### Point defects in crystals that contain iron: maximum atomic spin moment and outward shift of the neighbours

The table below lists the maximum atomic spin moment and outward shift of the neighbours of 14 point defects in crystals that contain iron, which we calculate with PBE in Quantum ESPRESSO.

\begin{tabular}{lrrrr}
\hline
crystal & crystal structure & defect & max. spin moment of an atom (μB) & mean outward shift of neighbours (Å) \\
\hline
ZrFe2PbO6 & R3 & Pb-on-Fe antisite (site 2 of 2), cell of 30 atoms & 3.625 & 0.444 \\
BiFeO3 & R3c & Bi-on-Fe antisite, cell of 30 atoms & 3.556 & 0.243 \\
FeAl2O4 & spinel & Fe vacancy, cell of 27 atoms & 3.531 & 0.058 \\
Mn2FeIr & Heusler & Ir-on-Mn antisite, cell of 32 atoms & 2.720 & 0.034 \\
FeCo & CsCl type & Co-on-Fe antisite, cell of 32 atoms & 2.865 & 0.018 \\
VFeCoSi & F-43m & Co-on-Fe antisite, cell of 32 atoms & 1.171 & 0.012 \\
FeS2 & Pa-3 & Fe-on-S antisite, cell of 24 atoms & 1.910 & 0.009 \\
Fe7Co & Im-3m & Fe-on-Co antisite, cell of 32 atoms & 2.508 & 0.007 \\
LaFeSi & P4/nmm & Si vacancy, cell of 23 atoms & 0.149 & -0.025 \\
FeNi & R-3m & Fe vacancy, cell of 31 atoms & 2.648 & -0.036 \\
Fe2Co21B6 & Fm-3m & B vacancy, cell of 28 atoms & 2.858 & -0.045 \\
Fe3Pd & Cu3Au type & Pd vacancy, cell of 31 atoms & 2.837 & -0.069 \\
Fe6NiPt & P4/mmm & Fe vacancy (next to 8 Fe), cell of 31 atoms & 2.947 & -0.085 \\
LiFePHO5 & P-1 & O vacancy (site 1 of 5), cell of 35 atoms & 3.845 & -1.218 \\
\hline
\end{tabular}

We find no clear connection between the outward shift of the neighbours and the maximum atomic spin moment of these crystals. The Pb-on-Fe antisite in ZrFe2PbO6 has the largest outward shift of the neighbours in the table, 0.444 Å, and the O vacancy in LiFePHO5 has the smallest, -1.218 Å.